## Band gaps across crystals of three elements

Table entries give the band gaps for 7 crystals of three elements. These values come from LDA calculations carried out in VASP. Each crystal structure had first been relaxed using PBEsol. The column of mean atomic masses is derived from the formula, not from the calculations.

| crystal | mean atomic mass (u) | band gap (eV) |
|---|---|---|
| AlInO3 (R32) | 38.0 | 2.54 |
| Ba3In2O6 (I4/mmm) | 67.1 | 0.91 |
| In2NiPd (C2/m) | 98.7 | 0.00 |
| ZrHfO4 (I4_1/a) | 55.6 | 4.20 |
| Cu2GeSe3 (Cm) | 72.8 | 0.00 |
| La2Ti2O7 (Fd-3m) | 44.1 | 2.82 |
| ZrMnCu2 (P4mm) | 68.3 | 0.00 |

A higher mean atomic mass usually goes together with a smaller band gap in this table. ZrHfO4 and AlInO3 run against this tendency. ZrHfO4 has the higher mean atomic mass (55.6 u against 38.0 u), yet its band gap is larger (4.20 eV against 2.54 eV). The 4 crystals that contain oxygen have a mean band gap of 2.62 eV. For the others, the mean is 0.00 eV.